**Computed formation energy and band gap of crystals of space group Cm that contain gallium**

For 11 crystals of space group Cm that contain gallium, we calculated formation energy and band gap with PBEsol as implemented in VASP 6.6.1, and the results are collected below. The formula alone gives the mean atomic mass, so that column does not depend on the calculations. Measured band gaps are usually larger than those from PBEsol.

```
crystal        formation energy (eV/atom)  band gap (eV)  mean atomic mass (u)
Ga6SbAs5                            −0.26          0.000                 76.23
GaIn4Sb4As                          −0.10          0.000                109.10
Ga7As3P4                            −0.36          1.151                 59.77
Al3Ga3Sb2P4                         −0.33          0.737                 54.79
ScGa2N3                             −0.94          2.170                 37.74
Al3GaIn2Sb5As                       −0.12          0.260                 88.67
GaB2PN2                             −0.40          0.807                 25.06
Ga2In3Sb5                           −0.08          0.000                109.27
Na4Li2ZnGa2                         −0.01          0.000                 34.52
La3Al2Ga2Cl                         −0.94          0.000                 80.70
YSc2GaSiO8                          −2.95          3.262                 31.12
```

As a rule, crystals with a larger band gap here have a lower formation energy, though not every pair follows it. The tendency does not hold for Al3Ga3Sb2P4 and La3Al2Ga2Cl. The band gap is 0.737 eV for Al3Ga3Sb2P4 and 0.000 eV for La3Al2Ga2Cl, while the formation energy is −0.33 eV/atom and −0.94 eV/atom respectively, so the formation energy of Al3Ga3Sb2P4 is higher. Averaged over the 5 crystals that contain antimony, the band gap is 0.199 eV, compared with 1.232 eV for the rest.